The table below gives the estimated Vickers hardness, density and Poisson's ratio of 18 crystals that contain arsenic. I calculated all values with MACE-MPA-0 in MACE.

```json
[
  {"crystal": "In3SbAsP (P3m1)", "estimated Vickers hardness (GPa)": 2.85, "density (g/cm³)": 5.2, "Poisson's ratio": 0.3306},
  {"crystal": "Al2In6Sb5As3 (C2)", "estimated Vickers hardness (GPa)": 2.92, "density (g/cm³)": 5.1, "Poisson's ratio": 0.3134},
  {"crystal": "GaIn5Sb2As4 (Pm)", "estimated Vickers hardness (GPa)": 2.95, "density (g/cm³)": 5.3, "Poisson's ratio": 0.3168},
  {"crystal": "In4SbAsP2 (R3m)", "estimated Vickers hardness (GPa)": 3.10, "density (g/cm³)": 5.0, "Poisson's ratio": 0.3295},
  {"crystal": "GaIn5As5N (Cm)", "estimated Vickers hardness (GPa)": 3.44, "density (g/cm³)": 5.5, "Poisson's ratio": 0.3222},
  {"crystal": "AlGaIn4As6 (Cm)", "estimated Vickers hardness (GPa)": 3.54, "density (g/cm³)": 5.0, "Poisson's ratio": 0.3166},
  {"crystal": "GaIn4As4P (I-4m2)", "estimated Vickers hardness (GPa)": 3.58, "density (g/cm³)": 5.1, "Poisson's ratio": 0.3168},
  {"crystal": "In3AsPN (Cm)", "estimated Vickers hardness (GPa)": 3.75, "density (g/cm³)": 5.5, "Poisson's ratio": 0.3412},
  {"crystal": "GaIn4AsP4 (Imm2)", "estimated Vickers hardness (GPa)": 4.27, "density (g/cm³)": 4.6, "Poisson's ratio": 0.3116},
  {"crystal": "AlGa3InAs4N (Cm)", "estimated Vickers hardness (GPa)": 4.70, "density (g/cm³)": 5.1, "Poisson's ratio": 0.3035},
  {"crystal": "AlGa5AsP5 (Cm)", "estimated Vickers hardness (GPa)": 5.06, "density (g/cm³)": 3.9, "Poisson's ratio": 0.3008},
  {"crystal": "Al4Ga2As5P (Cm)", "estimated Vickers hardness (GPa)": 5.21, "density (g/cm³)": 3.9, "Poisson's ratio": 0.3115},
  {"crystal": "Al5B2As5P2 (R3m)", "estimated Vickers hardness (GPa)": 5.26, "density (g/cm³)": 3.5, "Poisson's ratio": 0.3187},
  {"crystal": "AlGa2BAs4 (Cm)", "estimated Vickers hardness (GPa)": 5.33, "density (g/cm³)": 4.7, "Poisson's ratio": 0.2911},
  {"crystal": "Al2Ga6As7P (Cm)", "estimated Vickers hardness (GPa)": 5.38, "density (g/cm³)": 4.6, "Poisson's ratio": 0.2868},
  {"crystal": "Al3As2P (P3m1)", "estimated Vickers hardness (GPa)": 5.62, "density (g/cm³)": 3.2, "Poisson's ratio": 0.3140},
  {"crystal": "Al4Ga3As3P4 (R3m)", "estimated Vickers hardness (GPa)": 6.12, "density (g/cm³)": 3.6, "Poisson's ratio": 0.2942},
  {"crystal": "Ga3AsP2 (P3m1)", "estimated Vickers hardness (GPa)": 6.23, "density (g/cm³)": 4.4, "Poisson's ratio": 0.2739}
]
```

Where one crystal has a higher estimated Vickers hardness than another, its density is in most cases lower. The tendency does not hold for In3AsPN and Al2In6Sb5As3. The estimated Vickers hardness is 3.75 GPa for In3AsPN and 2.92 GPa for Al2In6Sb5As3, so it is higher for In3AsPN, whereas the density of In3AsPN (5.5 g/cm³) is higher than that of Al2In6Sb5As3 (5.1 g/cm³).